Here we look at 12 crystals of space group P4/mmm that contain oxygen. The table shows their volume per atom, density and density of states near the Fermi level. We calculated these values with PBEsol, using VASP 6.6.1. The column with the mean atomic mass needs no calculation. You can get it from the formula alone.

| crystal | volume per atom (Å³) | density (g/cm³) | mean atomic mass (u) | DOS within 0.2 eV of the Fermi level (states/eV per atom) |
|---|---|---|---|---|
| NaLiO2 | 10.91 | 2.356 | 15 | 2.01 |
| Sr2TiCoO6 | 11.14 | 5.636 | 38 | 0.43 |
| SrCoCO2 | 11.36 | 5.570 | 38 | 0.65 |
| K2TiWO6 | 12.05 | 5.595 | 41 | 0.08 |
| SrFeSiO2 | 14.35 | 4.711 | 41 | 0.55 |
| OsTcO6 | 12.99 | 6.138 | 48 | 0.29 |
| SrMoSO2 | 15.28 | 5.380 | 50 | 0.50 |
| Nd2VZnO6 | 11.38 | 7.308 | 50 | 1.71 |
| PdGeO2 | 12.06 | 7.263 | 53 | 0.42 |
| NbFePb2O6 | 12.37 | 8.852 | 66 | 0.32 |
| BaSrIr2O6 | 12.65 | 9.259 | 71 | 0.81 |
| Ba2TaBiO6 | 15.76 | 8.014 | 76 | 0.10 |

The density is highest for BaSrIr2O6. Its value is 9.259 g/cm³. The density is lowest for NaLiO2. Its value is 2.356 g/cm³. There is a tendency in the table. Crystals with a higher mean atomic mass generally show a higher density. It holds for most crystals, but not necessarily for all. Take SrMoSO2 and Sr2TiCoO6 as a counterexample. Their mean atomic mass values are 50 u and 38 u. Their density values are 5.380 g/cm³ and 5.636 g/cm³. So SrMoSO2 has the higher mean atomic mass, but its density is lower. Density depends on two things. One is the mean atomic mass. The other is the volume per atom. The atoms of SrMoSO2 are heavier than those of Sr2TiCoO6. But they also take up more room, 15.28 Å³ against 11.14 Å³. That larger volume is why SrMoSO2 is the less dense crystal. SrFeSiO2 and SrCoCO2 give a further exception. Look first at the mean atomic mass. SrFeSiO2 has 41 u, and SrCoCO2 has 38 u. Now look at the density. SrFeSiO2 has 4.711 g/cm³, and SrCoCO2 has 5.570 g/cm³. So the density of SrFeSiO2 is lower, even though its mean atomic mass is higher. At first this result may look odd. The atoms of SrFeSiO2 are heavier, but SrFeSiO2 is less dense than SrCoCO2. The explanation is the volume per atom: 14.35 Å³ for SrFeSiO2 and 11.36 Å³ for SrCoCO2. Density is mean atomic mass over volume per atom. So the extra room in SrFeSiO2 accounts for its lower density.